**Calculated effective electron mass, band gap and effective hole mass of crystals of four elements**

The 13 crystals of four elements below are listed with their effective electron mass, band gap and effective hole mass, computed by GLLB-SC in GPAW 26.7.0. The atomic positions and cell shapes come from an earlier relaxation with PBE. Mean atomic mass: computed from the formula, independent of the calculations.

```
crystal             electron mass (mₑ)  band gap (eV)  mean atomic mass (u)  hole mass (mₑ)
AlGaBN3 (P3m1)                    0.35            4.9                  24.9           0.825
Mg4Te2SeS (Imm2)                  0.32            2.6                  57.9           0.595
Mg6Te3Se2S (Cm)                   0.26            3.8                  59.9           0.696
Zn3Be2Te3S2 (Cm)                  0.20            1.0                  66.1           0.334
Ba5Sr3Zn4S12 (Pm)                 0.46            4.0                  66.5           0.886
Zn7HgSe4S4 (Pm)                   0.14            2.0                  68.9           0.377
Zn4TeSe2S (Ama2)                  0.13            2.0                  72.4           0.277
MgZn2CdSe4 (P-42m)                0.14            2.4                  72.9           0.352
Zn8Te3Se3S2 (Pm)                  0.12            1.1                  75.4           0.298
Mg4Zn4Te5Se3 (Pm)                 0.16            2.2                  77.1           0.433
BaMgTeS (R3m)                     0.45            3.4                  80.3           0.564
Y3ZnTlAs4 (P-43m)                 0.69            1.8                  92.9           0.740
Zn2Hg3PbS6 (P3m1)                 0.15            1.1                  94.3           0.417
```

The table shows a broad positive relation between effective electron mass and effective hole mass: a larger effective electron mass usually accompanies a larger effective hole mass. Counter to this, Zn3Be2Te3S2 combines a larger effective electron mass than Zn7HgSe4S4 (0.20 mₑ against 0.14 mₑ) with a smaller effective hole mass (0.334 mₑ against 0.377 mₑ). A further exception is BaMgTeS. Its effective electron mass of 0.45 mₑ is larger than the 0.26 mₑ of Mg6Te3Se2S, yet its effective hole mass of 0.564 mₑ is smaller than the 0.696 mₑ of Mg6Te3Se2S. Crystals that contain zinc (9 in the table) average 0.457 mₑ in effective hole mass, against 0.670 mₑ for the others. Such calculations leave open whether all of these crystals can be made. A part of them exists only on paper.